## Results for point defects in crystals that contain silicon: distance to the site's neighbours, maximum atomic spin moment and change in volume per atom

Listed below are 13 point defects in crystals that contain silicon together with their distance to the site's neighbours, maximum atomic spin moment and change in volume per atom. These values were obtained from PBEsol calculations in VASP.

| crystal | crystal structure | defect | mean distance to neighbours (Å) | max. spin moment of an atom (μB) | change in volume (%) |
|---|---|---|---|---|---|
| YTiSi | P4/nmm | 12.5% V | 2.70 | 0.175 | −0.922 |
| CoSi | P2_13 | 12.5% Fe | 2.51 | 0.363 | 0.303 |
| HfCoNiSi2 | I-4m2 | 20% Au | 2.40 | 0.344 | 2.826 |
| In2SiGeO7 | Cm | P-doped, cell of 33 atoms | 2.21 | 0.293 | 4.028 |
| SiC | Cm | Sb-doped, cell of 32 atoms | 2.18 | 0.135 | 2.474 |
| Si2GeN4 | Cc | Sb-doped, cell of 28 atoms | 2.10 | 0.181 | 4.850 |
| SnSiO4 | Cmmm | 25% N | 2.06 | 0.582 | 3.389 |
| SiO2 | P3_121 | 16.7% Sb | 1.99 | 0.218 | 5.930 |
| ZnSiO3 | R32 | Cu-doped, cell of 40 atoms | 1.96 | 0.596 | −0.220 |
| Ge2SiN4 | I-42d | Al-doped, cell of 28 atoms | 1.87 | 0.063 | 0.238 |
| Mg2SiO4 | spinel | 12.5% Ga | 1.86 | 0.080 | 1.515 |
| Si2GeSnO8 | Pm | 6.25% N | 1.85 | 0.535 | 0.890 |
| Si2GeO6 | C2 | 4.17% N | 1.77 | 0.555 | 0.327 |

From these data, no systematic connection between distance to the site's neighbours and change in volume per atom can be identified. At 5.930 %, the change in volume per atom of SiO2 with 16.7% Sb is the largest in this set. That of YTiSi with 12.5% V, at −0.922 %, is the smallest.